For 7 films with (010) faces, the minimum direct gap, ionisation energy and electron affinity were calculated with revTPSS using VASP 6.6.1, and the results are given in the following table. The crystal structures had been relaxed with r2SCAN before these calculations were made.

| crystal | crystal structure | film | minimum direct gap (eV) | ionisation energy (eV) | electron affinity (eV) |
|---|---|---|---|---|---|
| KClO3(010) | P2_1/m | 8.4 Å | 5.511 | 6.6 | 1.119 |
| ZrHfO4(010) | Pc | 10.5 Å | 4.229 | 7.1 | 2.881 |
| CaC2(010) | C2/c | 8.2 Å | 2.277 | 5.4 | 3.099 |
| Sc3AlInN5(010) | Imm2 | 6.7 Å | 0.959 | 3.9 | 2.924 |
| Al2GaAs2P(010) | Imm2 | 5.9 Å | 0.693 | 5.4 | 4.904 |
| In3Sb2As(010) | Imm2 | 13.5 Å | 0.411 | 4.6 | 4.197 |
| Sr2PdO3(010) | Immm | 8.0 Å | 0.229 | 3.2 | 2.976 |

The electron affinity ranged from 1.119 eV for KClO3(010) to 4.904 eV for Al2GaAs2P(010). On the whole, where the electron affinity was larger, the minimum direct gap was smaller. Compared with Sr2PdO3(010), Al2GaAs2P(010) had a larger electron affinity, 4.904 eV against 2.976 eV, and yet a larger minimum direct gap, 0.693 eV against 0.229 eV, contrary to the tendency. Splitting the table gave a mean electron affinity of 2.325 eV for the 3 crystals that contain oxygen and of 3.781 eV for the others. The minimum direct gap of ZrHfO4(010) was 4.229 eV and that of Sc3AlInN5(010) was 0.959 eV, a clear difference, while their electron affinity was nearly equal at 2.881 eV and 2.924 eV.